Poisson's ratio, maximum zone-centre phonon frequency without LO shift and longitudinal speed of sound computed for a set of crystals that contain manganese

We calculated the Poisson's ratio, maximum zone-centre phonon frequency without LO shift and longitudinal speed of sound of 14 crystals that contain manganese with PET-OMat-S. The runs were done in UPET. The table below collects the results.

| crystal | structure | Poisson's ratio | max. phonon at Γ, no LO shift (cm⁻¹) | longitudinal speed of sound (km/s) |
|---|---|---|---|---|
| MnFe4Pd3Pt2 | Pm | 0.3022 | 235.8 | 4.7 |
| ZrTi2MnO6 | R3 | 0.3457 | 518.1 | 7.2 |
| MnSi2 | P4/mmm | 0.2931 | 454.1 | 7.7 |
| Mn4Co2SiGe | P-4m2 | 0.2813 | 333.8 | 6.5 |
| MnCuSe2 | P3m1 | 0.4423 | 246.9 | 3.7 |
| MnFeNiPd | Pmm2 | 0.3139 | 248.7 | 5.1 |
| Mn2Co2Ni3Pd | Pmm2 | 0.3040 | 273.0 | 5.3 |
| Hf2VMn4W | R-3m | 0.3258 | 265.8 | 4.9 |
| MnFeNi9Pd | Amm2 | 0.2973 | 277.7 | 5.7 |
| MnSb4 | C2/m | 0.1734 | 250.3 | 3.4 |
| BaSrMn2O6 | Fm-3m | 0.2091 | 515.6 | 6.1 |
| MgMnZnN3 | Cc | 0.3263 | 766.1 | 6.9 |
| Mn3Co2Ni4Pt3 | P2/m | 0.3067 | 258.6 | 5.0 |
| MnMoP2 | P-3m1 | 0.2361 | 443.4 | 6.8 |

Among these crystals, the longitudinal speed of sound is highest for MnSi2 (7.7 km/s). It is lowest for MnSb4 (3.4 km/s). Crystals with a higher longitudinal speed of sound tend to have a higher maximum zone-centre phonon frequency without LO shift. The trend is not strict. The trend does not hold for MnFe4Pd3Pt2 and MnSb4. MnFe4Pd3Pt2 has a longitudinal speed of sound of 4.7 km/s, which is higher than the 3.4 km/s of MnSb4. Its maximum zone-centre phonon frequency without LO shift of 235.8 cm⁻¹ is still lower than the 250.3 cm⁻¹ of MnSb4. MgMnZnN3 and MnMoP2 have nearly the same longitudinal speed of sound, at 6.9 km/s and 6.8 km/s. Their maximum zone-centre phonon frequencies without LO shift differ clearly, at 766.1 cm⁻¹ and 443.4 cm⁻¹.